### Calculated work function and net spin moment per atom of films with (111) faces

Calculations with vdW-DF, run in SIESTA 5.4.2, supplied the work function and net spin moment per atom of the 6 films with (111) faces collected in the table below. The crystal structures used here had previously been brought to equilibrium with PBEsol.

| crystal | crystal structure | film | work function (eV) | net moment per atom (μB) |
|---|---|---|---|---|
| Fe3Pd(111) | Cu3Au type | 6.4 Å | 4.6 | 2.18 |
| Fe3Ni(111) | Cu3Au type | 4.0 Å | 4.6 | 2.16 |
| Fe2Co3(111) | – | 10 Å, Fe at the surface | 4.9 | 1.92 |
| Co(111) | – | 10 Å, Co at the surface | 4.9 | 1.63 |
| Co3Pd2(111) | – | 10 Å, Pd at the surface | 5.0 | 1.08 |
| Co3Pt2(111) | – | 10 Å, Pt at the surface | 5.3 | 1.08 |

A mean net spin moment per atom of 2.09 μB for the 3 crystals that contain iron stands against 1.26 μB for all the others. Broadly speaking, a larger work function goes hand in hand with a smaller net spin moment per atom in this table.